Crystals that contain platinum: calculated minimum optical phonon frequency, shear modulus and mean nearest-neighbour distance

Calculations with MACE-MPA-0 in MACE provide the minimum optical phonon frequency, shear modulus and mean nearest-neighbour distance of the 10 crystals that contain platinum compiled below.

```
crystal             min. optical phonon at Γ (cm⁻¹)  shear modulus (GPa)  mean nearest-neighbour distance (Å)
Hf3Ti3Al2Pt (Amm2)                               70                50.46                               2.7373
CoPtSi (Pm)                                      55                61.29                               2.3115
Nb2PtRu (P4/mmm)                                 70                63.68                               2.7962
Pt3IrSi2Ge2 (Pm)                                 43                63.96                               2.4724
PdPt3Si4 (Amm2)                                  77                69.73                               2.4248
PtWMoSi3 (Amm2)                                  72                77.44                               2.5872
TaPt4MoSi6 (Pm)                                  44                88.09                               2.4549
MnFeNi3Pt3 (P-4m2)                               90                91.69                               2.6120
Fe2Ni3Pt3 (Cmmm)                                 88                94.70                               2.6105
PtRu9 (P-6m2)                                    51               189.16                               2.6532
```

The smallest mean nearest-neighbour distance in the table is that of CoPtSi (2.3115 Å), and the largest mean nearest-neighbour distance is that of Nb2PtRu (2.7962 Å). No clear relation between mean nearest-neighbour distance and minimum optical phonon frequency is apparent in this table.